### Computed band gaps for crystals that contain sulfur

The following table presents calculated values of the band gaps for 20 crystals that contain sulfur. The calculations were performed in VASP with HSE06. Prior to these calculations, the crystal structures were relaxed with PBEsol. Unlike the other columns, the mean atomic mass is not calculated but is determined by the formula alone.

```
crystal       structure  mean atomic mass (u)  band gap (eV)
MgMn3S4           P-4m2                  39.7          3.275
NaLi2S3            Amm2                  22.2          1.236
CoSbS             P2_13                  70.9          1.313
Na2CaZrS4            Pc                  38.2          2.735
WS2               Fd-3m                  82.7          0.000
PbS           NiAs type                 119.6          0.158
PtSnS             P2_13                 115.3          1.222
Ge2Sb2Te3SeS         Cm                  98.1          0.172
In2HgS4          spinel                  79.8          1.534
TaTeS             F-43m                 113.5          0.000
Zn2SeS           P6_3mc                  60.4          2.730
Mg4CdS5           I-4m2                  37.0          3.826
Na4SeS           P4/mmm                  33.8          3.238
K5AgS3            P-62m                  44.4          2.089
Na2FeSnS4         I-42m                  43.6          2.084
Al2S3              R-3c                  30.0          3.404
LiLu4AlS8         F-43m                  70.7          2.160
HfS2              Fd-3m                  80.9          1.251
CaZrHg2S4            Pc                  82.6          1.599
Mg4Te2SeS          P3m1                  57.9          2.607
```

- Although the band gap of NaLi2S3 (1.236 eV) is close to that of HfS2 (1.251 eV), the two differ markedly in mean atomic mass, with 22.2 u and 80.9 u.
- As a general tendency, rather than a rule, the crystals with a larger band gap are those with a lower mean atomic mass.
- The tendency does not hold for Zn2SeS and NaLi2S3. The band gap is 2.730 eV for Zn2SeS and 1.236 eV for NaLi2S3, but the mean atomic mass of Zn2SeS, 60.4 u, is higher than the 22.2 u of NaLi2S3.
- The mean band gap is 3.236 eV for the 3 crystals that contain magnesium and 1.584 eV for those that do not.